The values of net spin moment per atom and band gap on the k-point mesh below were calculated, not measured. They cover 14 crystals that contain sodium and were obtained with r2SCAN in VASP. The geometries used here were relaxed with PBE+U first. A gap below 0.1 eV counts as zero. The mean atomic mass comes directly from the formula, not from the calculations.

```
crystal,structure,mean atomic mass (u),net moment per atom (μB),gap on the k-point mesh (eV)
BaNaVO4,P3m1,39,0.000,3.80
NaAlNiF6,P321,25,0.222,3.32
Na3LiFeO3,Cc,22,0.000,1.95
Na4Mn2O5,Fddd,26,0.000,1.76
Na3Li3MnO4,P6_3mc,19,0.455,1.75
NaCrAlO4,P2_13,24,0.285,1.61
NaSrNiO3,Cmce,36,0.000,1.45
NaFeF3,Cmcm,27,0.000,1.28
KNa2NiF5,P4/mbm,27,0.222,1.02
NaCa3V4O12,R-3,27,0.150,0.38
NaTi2FeF11,C2/m,26,0.267,0.22
Na3Fe3TeO8,C2/m,33,0.867,0.00
Na3Mn2O4,Fddd,27,1.000,0.00
Na2Cr3FeO8,C2/m,28,0.857,0.00
```

Where the band gap on the k-point mesh is larger, the net spin moment per atom is usually smaller. Na3Li3MnO4 and NaCa3V4O12 go against the tendency. The band gap on the k-point mesh is larger for Na3Li3MnO4, at 1.75 eV against 0.38 eV. Its net spin moment per atom is still larger, at 0.455 μB against 0.150 μB. The band gap on the k-point mesh hardly separates Na4Mn2O5 (1.76 eV) from Na3Li3MnO4 (1.75 eV). The net spin moment per atom does, at 0.000 μB and 0.455 μB.